Densities of states near the Fermi level of crystals that contain silicon

Below are calculated values of the densities of states near the Fermi level for 8 crystals that contain silicon. The method throughout was LDA, run in Quantum ESPRESSO. The geometries used here come from an earlier relaxation with r2SCAN. The mean atomic mass given in the table is simply taken from the formula of each crystal.

```
crystal     structure  mean atomic mass (u)  DOS within 0.2 eV of the Fermi level (states/eV per atom)
Zr2W3Si4         C2/m                 94.03                                                      0.567
CoNiSi2        Pmc2_1                 43.45                                                      0.333
TiTaSi2Ge2         C2                 71.71                                                      0.305
HfPtSi2        Pmn2_1                107.44                                                      0.280
Ta3Si4Ge2        Fmm2                 88.94                                                      0.273
ZrTiSi4          Amm2                 41.91                                                      0.240
SiSn3Pb2           Cm                133.10                                                      0.163
SiSnP2          I-42d                 52.19                                                      0.139
```

Sorting by density of states near the Fermi level does not bring the mean atomic mass into any recognisable order here. Density of states near the Fermi level runs from 0.139 states/eV per atom for SiSnP2 up to 0.567 states/eV per atom for Zr2W3Si4.